We ran PBEsol in VASP 6.6.1 on 8 crystals that contain tin. What came out is the band gaps you see in the table. The structures weren't relaxed with the same method. That was done beforehand with PBE. The mean atomic mass is just the formula, worked out. No calculation needed.

| crystal | structure | band gap (eV) | mean atomic mass (u) |
|---|---|---|---|
| SnBiSbSe4 | I-4m2 | 0.00 | 109.3 |
| Ca3LaSn2 | P-3m1 | 0.00 | 82.8 |
| La2In3Sn2Pb | Pmmm | 0.00 | 133.4 |
| Ni2AuSn | P4_2/mmc | 0.00 | 108.3 |
| SrCaSn | Pnma | 0.29 | 82.1 |
| Zn2SnO4 | spinel | 0.31 | 44.8 |
| Ge2SnTeSe2 | P3m1 | 0.37 | 91.6 |
| Si2GeSnO8 | C2 | 3.26 | 31.3 |

Now compare the mean atomic mass with the band gap. A higher mean atomic mass mostly comes with a smaller band gap. The trend isn't perfect. Compare Ge2SnTeSe2 with SrCaSn. Mean atomic mass: 91.6 u and 82.1 u. Band gap: 0.37 eV and 0.29 eV. So Ge2SnTeSe2 has the higher mean atomic mass, but its band gap is larger.